The following table holds elastic constant C11 and formation energy of 18 crystals that contain hafnium, as computed with PET-MAD-S 1.6 in UPET.

```json
[
  {"crystal": "ZrHfSiN", "structure": "R3m", "C11 (GPa)": 261, "formation energy (eV/atom)": -1.1797},
  {"crystal": "Hf5GeN8", "structure": "R-3m", "C11 (GPa)": 393, "formation energy (eV/atom)": -1.5270},
  {"crystal": "HfTiPC", "structure": "P3m1", "C11 (GPa)": 286, "formation energy (eV/atom)": -1.0088},
  {"crystal": "HfSnH4", "structure": "R-3m", "C11 (GPa)": 119, "formation energy (eV/atom)": 0.0611},
  {"crystal": "HfTaNbN3", "structure": "I4mm", "C11 (GPa)": 429, "formation energy (eV/atom)": -1.4075},
  {"crystal": "HfSiGe2", "structure": "R3m", "C11 (GPa)": 80, "formation energy (eV/atom)": 0.3290},
  {"crystal": "HfVCN", "structure": "R3m", "C11 (GPa)": 465, "formation energy (eV/atom)": -1.2167},
  {"crystal": "HfTi2CN2", "structure": "P3m1", "C11 (GPa)": 464, "formation energy (eV/atom)": -1.6950},
  {"crystal": "ZrHfCN", "structure": "P4/mmm", "C11 (GPa)": 399, "formation energy (eV/atom)": -1.5678},
  {"crystal": "Hf4Al2CN", "structure": "P-3m1", "C11 (GPa)": 291, "formation energy (eV/atom)": -0.9824},
  {"crystal": "Hf7Nb2", "structure": "P-6m2", "C11 (GPa)": 199, "formation energy (eV/atom)": 0.0649},
  {"crystal": "Hf2TiSi3", "structure": "P-3m1", "C11 (GPa)": 193, "formation energy (eV/atom)": -0.5505},
  {"crystal": "ZrHfNb2N4", "structure": "P-6m2", "C11 (GPa)": 484, "formation energy (eV/atom)": -1.6541},
  {"crystal": "HfInN2F", "structure": "P-6m2", "C11 (GPa)": 221, "formation energy (eV/atom)": -1.0625},
  {"crystal": "HfNbV4", "structure": "R-3m", "C11 (GPa)": 189, "formation energy (eV/atom)": 0.0173},
  {"crystal": "Ca3Hf3Si2C2", "structure": "P-4m2", "C11 (GPa)": 206, "formation energy (eV/atom)": -0.2755},
  {"crystal": "HfZn3Ga3", "structure": "R-3m", "C11 (GPa)": 167, "formation energy (eV/atom)": -0.1813},
  {"crystal": "Hf2NbMo2C5", "structure": "I4/mmm", "C11 (GPa)": 428, "formation energy (eV/atom)": -0.5431}
]
```

The elastic constant C11 spans from 80 GPa for HfSiGe2 to 484 GPa for ZrHfNb2N4. The formation energy and the elastic constant C11 tend to move in opposite directions: a higher formation energy usually comes with a lower elastic constant C11. Not every pair follows the pattern. For Hf2NbMo2C5 and ZrHfSiN, the formation energies are -0.5431 eV/atom and -1.1797 eV/atom, so Hf2NbMo2C5 has the higher formation energy, yet the elastic constants C11 are 428 GPa and 261 GPa, and the elastic constant C11 of Hf2NbMo2C5 is the higher one.